Computed minimum direct gaps of selected crystals that contain silicon

Calculations were carried out with Quantum ESPRESSO at the LDA level for 11 crystals that contain silicon. The minimum direct gaps obtained are listed below. The calculations were based on structures relaxed in advance with HSE06. The mean atomic mass was determined from the formula of each crystal, not from the calculations.

| crystal | minimum direct gap (eV) | mean atomic mass (u) |
|---|---|---|
| Si3Ge3N8 (R3) | 3.3 | 30 |
| SrSiAs2 (I-42d) | 1.0 | 66 |
| MgSiO3 (R-3) | 6.4 | 20 |
| SiO2 (P4_12_12) | 5.4 | 20 |
| MgSiO3 (Cmcm) | 5.2 | 20 |
| HfSi5N8 (I-4) | 3.4 | 31 |
| SiGe (P-6m2) | 0.5 | 50 |
| MgSiAs2 (I-42d) | 1.1 | 51 |
| Zr2HfSiC4 (P3m1) | 0.9 | 55 |
| Ca2SiO4 (I4/mmm) | 5.0 | 25 |
| ZnSiN2 (Pna2_1) | 3.7 | 30 |

A tendency is observed for the minimum direct gap to be smaller where the mean atomic mass is higher. SrSiAs2 goes against this: its mean atomic mass is higher than that of SiGe (66 u against 50 u), yet its minimum direct gap is larger (1.0 eV against 0.5 eV). The mean minimum direct gap is 5.5 eV for the 4 crystals that contain oxygen and 2.0 eV for those that do not.